The table lists the minimum direct gaps of 6 crystals of two elements, calculated with PBEsol+D3(BJ) in GPAW. All structures were relaxed with rev-vdW-DF2 before these calculations. No calculation is involved in the mean atomic mass, which is determined by the formula.

```
crystal  structure  minimum direct gap (eV)  mean atomic mass (u)
HF          Cmc2_1                      7.8                  10.0
HBr         Cmc2_1                      4.5                  40.5
HCl         Cmc2_1                      5.6                  18.2
Sb2Se3        Pnma                      0.8                  96.1
HI          Cmc2_1                      3.7                  64.0
CdBr2         R-3m                      2.8                  90.7
```

Arranging the table by ascending minimum direct gap arranges it by descending mean atomic mass, with no crystal out of place. The minimum direct gap ranges from 0.8 eV for Sb2Se3 to 7.8 eV for HF.